Using CP2K with PBE, we computed the maximum atomic spin moment and density of states near the Fermi level of 6 films with (100) faces, and the table reports the results. The calculations start from structures that had been relaxed with PBEsol.

```
crystal            crystal structure                    film  max. spin moment of an atom (μB)  DOS within 0.2 eV of the Fermi level (states/eV per atom)
CdCoAs(100)                   P4/nmm                  10.0 Å                              0.29                                                        0.8
LaMnAs(100)                   P4/nmm                   6.0 Å                              2.04                                                        0.9
CrO2(100)                          –   9 Å, O at the surface                              2.47                                                        0.4
MnP(100)                        Pnma                   7.7 Å                              2.64                                                        0.7
FeNi3Pt(100)                       –  7 Å, Pt at the surface                              2.68                                                        1.1
Mn5Fe3Os2B10(100)                  –  7 Å, Os at the surface                              3.15                                                        0.4
```

For these crystals, knowing the density of states near the Fermi level says little about the maximum atomic spin moment.